# Crystals of two elements compared by density of states near the Fermi level and Fermi velocity

Here we collect calculated values of the density of states near the Fermi level and Fermi velocity for 15 crystals of two elements. Every value comes from PBE calculations run in ABINIT. We take the structures as relaxed with r2SCAN, a separate method from the one behind the tabulated values.

| crystal | structure | DOS within 0.2 eV of the Fermi level (states/eV per atom) | mean Fermi velocity (×10⁵ m/s) |
|---|---|---|---|
| SiC | WC type | 0.3 | 10.921 |
| CdTe | rock salt | 0.4 | 5.461 |
| ZnAl | Fd-3m | 0.4 | 13.285 |
| NbAg | P4/mmm | 0.9 | 5.419 |
| TiCd | R-3m | 0.9 | 2.851 |
| WN | rock salt | 0.7 | 8.170 |
| AlNi | CsCl type | 0.4 | 7.413 |
| NbRh | Pmma | 1.0 | 3.998 |
| WN | zinc blende | 0.9 | 4.796 |
| WN | wurtzite | 0.7 | 3.905 |
| WN | WC type | 0.5 | 7.116 |
| NbHg | Pmma | 0.9 | 3.209 |
| LiAl | Fd-3m | 0.2 | 5.499 |
| NbAg | CsCl type | 0.9 | 3.556 |
| TiCd | P4/nmm | 0.6 | 3.451 |

The highest Fermi velocity in the table belongs to ZnAl, at 13.285 ×10⁵ m/s, and the lowest to TiCd (R-3m), at 2.851 ×10⁵ m/s. As a general trend, a crystal with a higher density of states near the Fermi level tends to have a lower Fermi velocity. The trend does not hold for NbAg (P4/mmm) and TiCd (P4/nmm). Although the density of states near the Fermi level of NbAg (P4/mmm) is higher (0.9 states/eV per atom against 0.6 states/eV per atom), its Fermi velocity of 5.419 ×10⁵ m/s is higher than the 3.451 ×10⁵ m/s of TiCd (P4/nmm). Of the crystals in the table, 3 contain aluminium. Their Fermi velocity averages 8.732 ×10⁵ m/s, against 5.238 ×10⁵ m/s for the others.